Here are 17 crystals that contain aluminium with their estimated Vickers hardness, transverse speed of sound and elastic constant C13. Every value comes from an LDA calculation in SIESTA 5.4.2.

```
crystal            estimated Vickers hardness (GPa)  transverse speed of sound (km/s)  C13 (GPa)
AlN (wurtzite)                                 18.6                               6.1        108
Al2PN (P3m1)                                    8.7                               4.5         68
Al2AsP (P-4m2)                                  6.6                               3.8         60
Al2AsP (R3m)                                    6.6                               3.8         42
Al3As2P (I-4m2)                                 6.6                               3.6         60
AlIn2N3 (I-4m2)                                 9.9                               3.3        134
AlIn2P3 (I-4m2)                                 5.7                               3.0         58
AlGa2As3 (I-4m2)                                6.5                               3.0         53
Al2SbAs (P-4m2)                                 5.3                               2.9         48
Al2InAs3 (I-4m2)                                5.6                               2.9         54
Al2GaSb2As (P3m1)                               5.2                               2.7         32
AlInAs2 (P-4m2)                                 5.2                               2.7         52
GaAlSb2 (P-4m2)                                 4.8                               2.5         41
AlIn2As3 (I-4m2)                                4.8                               2.5         50
Al2InSb3 (I-4m2)                                4.2                               2.4         41
AlIn2Sb2P (I-4m2)                               4.3                               2.4         44
InAlSb2 (P3m1)                                  4.0                               2.3         29
```

Looking at elastic constant C13, the range runs from 29 GPa for InAlSb2 up to 134 GPa for AlIn2N3. On the whole, the crystals with a higher elastic constant C13 are also the ones with a higher estimated Vickers hardness. Al2InAs3 breaks this: its elastic constant C13 is higher than that of Al2AsP (R3m), 54 GPa against 42 GPa, yet its estimated Vickers hardness is lower, 5.6 GPa against 6.6 GPa. The mean elastic constant C13 is 103 GPa for the 3 crystals that contain nitrogen and 47 GPa for all the others.